On the maximum atomic spin moment and density of states near the Fermi level of point defects in crystals that contain oxygen

Each of the 8 point defects in crystals that contain oxygen in the table has been treated with LDA in the unnamed code, and the maximum atomic spin moment and density of states near the Fermi level given there are the results of these calculations.

| crystal | crystal structure | defect | max. spin moment of an atom (μB) | DOS within 0.4 eV of the Fermi level (states/eV per atom) |
|---|---|---|---|---|
| Sr2TiNbO6 | P4/mmm | Co-doped, cell of 40 atoms | 2.219 | 0.19 |
| Zn3CuO4 | C2/m | 8.33% Fe | 3.504 | 0.32 |
| Ti2NbVO8 | Cmm2 | O vacancy (site 2 of 4), cell of 23 atoms | 1.165 | 0.47 |
| TiVO4 | Cmmm | V-on-Ti antisite, cell of 24 atoms | 0.736 | 0.49 |
| Nb2VWO8 | P2/m | Se-doped, cell of 24 atoms | 1.110 | 0.54 |
| Li2FeNiO4 | I-4m2 | Fe-on-Li antisite (site 1 of 2), cell of 32 atoms | 2.089 | 0.65 |
| FeCoO4 | – | V-doped, sheet, cell of 36 atoms | 1.725 | 0.66 |
| CoO | R-3m | Cu-doped, cell of 28 atoms | 2.155 | 0.88 |

Ordering the crystals by maximum atomic spin moment does not bring any clear order into their values of density of states near the Fermi level.